# Computed change in volume per atom, density of states near the Fermi level and distance to the site's neighbours of point defects in crystals that contain antimony

For 8 point defects in crystals that contain antimony, the change in volume per atom, density of states near the Fermi level and distance to the site's neighbours were calculated with r2SCAN using the unnamed code, and the results are collected in the table.

| crystal | crystal structure | defect | change in volume (%) | DOS within 0.4 eV of the Fermi level (states/eV per atom) | mean distance to neighbours (Å) |
|---|---|---|---|---|---|
| Sb | R-3m | 6.25% Au | -5.8 | 0.374 | 2.974 |
| In3Sb2P | P3m1 | 5.56% Ge | -0.9 | 0.086 | 2.609 |
| GaInSb2 | Cm | Pb-doped, cell of 32 atoms | 2.0 | 0.382 | 3.170 |
| Sb3Te2 | R-3m | P-doped, cell of 65 atoms | -1.0 | 0.503 | 3.169 |
| La5Sb3 | P6_3/mcm | Sr-doped, cell of 32 atoms | 0.4 | 0.929 | 3.429 |
| GaInSbAs | R3m | Ge-doped, cell of 28 atoms | -2.0 | 0.131 | 2.540 |
| MnCrSb2 | Pnnm | Fe-doped, cell of 32 atoms | -0.8 | 0.389 | 2.790 |
| GaBSb2 | P3m1 | Zn-doped, cell of 72 atoms | 1.0 | 0.065 | 2.577 |

Crystals with a larger distance to the site's neighbours mostly had a higher density of states near the Fermi level as well. The tendency did not hold for Sb with 6.25% Au and Fe-doped MnCrSb2. Although the distance to the site's neighbours of Sb with 6.25% Au was larger (2.974 Å, compared with 2.790 Å), its density of states near the Fermi level came out lower (0.374 states/eV per atom, compared with 0.389 states/eV per atom). Splitting the table gave a mean density of states near the Fermi level of 0.193 states/eV per atom for the 3 crystals that contain gallium and of 0.456 states/eV per atom for the rest. Of the crystals in the table, Sr-doped La5Sb3 had the highest density of states near the Fermi level, at 0.929 states/eV per atom, and Zn-doped GaBSb2 the lowest density of states near the Fermi level, at 0.065 states/eV per atom.